Computed formation energy and effective hole mass in crystals of space group I4/mcm

The table below lists the formation energy and effective hole mass of 8 crystals of space group I4/mcm, all calculated with r2SCAN in VASP.

| crystal | formation energy (eV/atom) | hole mass (mₑ) |
|---|---|---|
| CaTiO3 | -3.471 | 2.0 |
| Cs3CoBr5 | -1.740 | 5.7 |
| KPb2Br5 | -1.430 | 1.4 |
| YTlSe2 | -1.374 | 0.5 |
| KGe2Br5 | -1.054 | 2.1 |
| KInTe2 | -0.892 | 0.6 |
| AlTlTe2 | -0.566 | 0.5 |
| AlGaTe2 | -0.340 | 0.4 |

The highest formation energy in the table belongs to AlGaTe2 (-0.340 eV/atom), and the lowest to CaTiO3 (-3.471 eV/atom). A higher formation energy generally goes along with a smaller effective hole mass in this set. Not every pair follows this pattern. Although KGe2Br5 has a higher formation energy than KPb2Br5, -1.054 eV/atom versus -1.430 eV/atom, its effective hole mass of 2.1 mₑ is larger than that of KPb2Br5, which is 1.4 mₑ.